Crystals that contain strontium: effective hole mass, effective electron mass and minimum direct gap

For each of 12 crystals that contain strontium, effective hole mass, effective electron mass and minimum direct gap are given. These were obtained with mBJ, run in VASP. Structures were relaxed beforehand with PBEsol, not with the method used here.

| crystal | structure | hole mass (mₑ) | electron mass (mₑ) | minimum direct gap (eV) |
|---|---|---|---|---|
| Sr2NbBiO6 | I4/m | 0.444 | 0.7 | 2.7 |
| Sr2TiSnS6 | P-3m1 | 0.628 | 0.7 | 0.9 |
| Sr2HfSnS6 | P-3m1 | 0.712 | 0.4 | 1.6 |
| Sr3SeO2 | P-3m1 | 0.782 | 0.5 | 3.5 |
| SrLi4Se2I2 | P4/mmm | 0.940 | 0.6 | 2.9 |
| SrZrAl2O6 | P4/mmm | 0.942 | 0.8 | 3.2 |
| SrCN2 | R-3m | 1.066 | 0.9 | 5.6 |
| SrZrAl2O6 | I-42m | 1.152 | 1.4 | 3.9 |
| Sr3ZrTi2O9 | P-3m1 | 1.385 | 0.8 | 3.4 |
| Sr3HfTi2O9 | P-3m1 | 1.396 | 0.9 | 3.5 |
| SrCaTi2O6 | Amm2 | 1.429 | 0.8 | 3.4 |
| Sr2SnS4 | Ama2 | 1.443 | 0.9 | 3.5 |

Where the minimum direct gap is larger, the effective electron mass is usually larger as well. Against this trend, the effective electron mass of Sr3SeO2 (0.5 mₑ) is smaller than that of SrZrAl2O6 (P4/mmm) (0.8 mₑ), even though the minimum direct gap of Sr3SeO2 (3.5 eV) is larger than that of SrZrAl2O6 (P4/mmm) (3.2 eV). The 3 crystals that contain sulfur have a mean minimum direct gap of 2.0 eV, the others a mean of 3.6 eV.